## Computed density of states near the Fermi level and maximum atomic spin moment for crystals that contain magnesium

We calculated the density of states near the Fermi level and maximum atomic spin moment of 9 crystals that contain magnesium with PBEsol in SIESTA, and the results are listed below. The mean atomic mass is fixed by the formula, so it is not a calculated result like the rest.

```
crystal    structure  DOS within 0.2 eV of the Fermi level (states/eV per atom)  mean atomic mass (u)  max. spin moment of an atom (μB)
Mg2VFeO6      P4/mmm                                                        0.3                 25.14                              2.20
MgVN2       P6_3/mmc                                                        0.4                 25.82                              0.51
MgCrO2        P4/mmm                                                        0.6                 27.07                              2.16
MgMnO2        P4/mmm                                                        0.3                 27.81                              2.95
MgFeO2        P4/mmm                                                        0.4                 28.04                              2.48
MgCoO2        P4/mmm                                                        0.7                 28.81                              1.44
MgCu4O5         R-3m                                                        0.7                 35.85                              0.00
Sr2MgReO6       I4/m                                                        0.4                 48.17                              0.57
MgTiPt2       P4/mmm                                                        0.6                115.58                              0.29
```

If you sort the crystals by density of states near the Fermi level, the maximum atomic spin moment generally falls as you go, if not at every single step. MgCrO2 goes against this: its density of states near the Fermi level is higher than that of MgVN2 (0.6 states/eV per atom against 0.4 states/eV per atom), yet its maximum atomic spin moment is larger (2.16 μB against 0.51 μB). The maximum atomic spin moment ranges from 0.00 μB for MgCu4O5 up to 2.95 μB for MgMnO2.